### Notes on outward shift of the neighbours and maximum shift of a host atom in zirconium vacancies

The table lists outward shift of the neighbours and maximum shift of a host atom for 15 zirconium vacancies, all calculated with PBE in VASP.

\begin{tabular}{lrrrr}
\hline
crystal & crystal structure & defect & mean outward shift of neighbours (Å) & max. shift of a host atom (Å) \\
\hline
ZrTiAl2Sb2 & F222 & Zr vacancy, cell of 35 atoms & -0.06 & 0.15 \\
ZrTiC2 & R-3m & Zr vacancy, cell of 27 atoms & 0.07 & 0.08 \\
Zr2HfTiN4 & Pmm2 & Zr vacancy (site 1 of 2), cell of 31 atoms & 0.08 & 0.11 \\
ZrTiN2 & R-3m & Zr vacancy, cell of 27 atoms & 0.04 & 0.14 \\
ZrTaAlC & P-3m1 & Zr vacancy, cell of 31 atoms & 0.10 & 0.10 \\
Zr3NbN4 & I4/mmm & Zr vacancy (site 2 of 3), cell of 31 atoms & 0.04 & 0.11 \\
ZrHfTiN3 & P3m1 & Zr vacancy, cell of 23 atoms & 0.06 & 0.12 \\
Zr4Co4BiSb3 & P-43m & Zr vacancy (site 1 of 2), cell of 23 atoms & 0.01 & 0.08 \\
ZrHfC2 & P4/mmm & Zr vacancy, cell of 31 atoms & 0.09 & 0.09 \\
ZrTiSi2 & Pmn2\_1 & Zr vacancy, cell of 31 atoms & -0.08 & 0.12 \\
ZrWBC & R3m & Zr vacancy, cell of 27 atoms & -0.04 & 0.14 \\
Zr2SiGeO8 & I-4 & Zr vacancy (site 2 of 2), cell of 23 atoms & 0.14 & 0.29 \\
Zr10Al6O & P-31m & Zr vacancy (site 3 of 3), cell of 33 atoms & -0.14 & 0.23 \\
ZrHf & WC type & Zr vacancy, cell of 35 atoms & -0.02 & 0.04 \\
ZrHf2C2N & P3m1 & Zr vacancy, +2.4\% biaxial strain in the (0001) plane, cell of 23 atoms & 0.11 & 0.14 \\
\hline
\end{tabular}

The outward shift of the neighbours does not follow the maximum shift of a host atom in any obvious way across these crystals. The Zr vacancy in Zr2SiGeO8 has the largest maximum shift of a host atom, at 0.29 Å. The Zr vacancy in ZrHf has the smallest, at 0.04 Å.